# Results for crystals of space group P3m1 that contain selenium: density, lattice parameter a and formation energy

The table lists density, lattice parameter a and formation energy for 10 crystals of space group P3m1 that contain selenium, calculated with rev-vdW-DF2 in VASP 6.6.1. These calculations do not show whether all of these crystals can be made. Some of them exist only on paper.

```
crystal     density (g/cm³)  a (Å)  formation energy (eV/atom)
TiTaTe2Se2             7.18   3.58                      −0.686
Re2TeSeS2              9.02   3.26                      −0.159
W2Mo2Te7Se             8.56   3.50                      −0.204
TiSn4Se8S2             5.43   3.77                      −0.518
Ge4Se7S                5.37   3.60                      −0.146
WMoSnSe6               7.24   3.54                      −0.259
Sc2Ge2SeS4             3.86   3.78                      −1.201
Sn2TeSe2S              5.76   3.86                      −0.162
WMoTeSeS2              7.55   3.29                      −0.664
HfVPtSe6               7.48   3.66                      −0.770
```

Crystals with a higher density tend to have a smaller lattice parameter a. The tendency does not hold for Sn2TeSe2S compared with Ge4Se7S. With density values of 5.76 g/cm³ and 5.37 g/cm³, their lattice parameters a are 3.86 Å and 3.60 Å, so the lattice parameter a of Sn2TeSe2S is larger. The lattice parameter a ranges from 3.26 Å for Re2TeSeS2 to 3.86 Å for Sn2TeSe2S. The mean lattice parameter a is 3.44 Å among the 3 crystals that contain molybdenum and 3.64 Å among the rest.